### Poisson's ratio and formation energy for a set of crystals that contain selenium

The Poisson's ratio and formation energy of 7 crystals that contain selenium were obtained from PBEsol calculations run in VASP, and the results are tabulated here.

```
crystal              Poisson's ratio  formation energy (eV/atom)
Ag6AsPSe8 (Pm)                0.3899                     -0.0491
Hg4SeS3 (Pmm2)                0.3797                     -0.1778
PdPt3Te7Se (P1)               0.3584                     -0.2977
Na4Ag4Te2SeS (I4mm)           0.3182                     -0.5420
Sc3PbSe4 (Pm-3m)              0.2943                     -1.2190
Tl2Bi2TeSe3 (Cm)              0.2668                     -0.3792
SnPb2Se3 (P-3m1)              0.2597                     -0.5072
```

Of the crystals in the table, Ag6AsPSe8 had the highest Poisson's ratio, at 0.3899, and SnPb2Se3 the lowest, at 0.2597. Crystals with a higher formation energy mostly had a higher Poisson's ratio as well. Tl2Bi2TeSe3 and Na4Ag4Te2SeS went against this. With a formation energy of -0.3792 eV/atom, Tl2Bi2TeSe3 exceeded Na4Ag4Te2SeS, at -0.5420 eV/atom, yet the Poisson's ratio of Tl2Bi2TeSe3 was 0.2668 and thus lower than the 0.3182 of Na4Ag4Te2SeS.

Not all of the crystals here are known to be makeable. Calculations of this kind did not decide this, and some exist only on paper.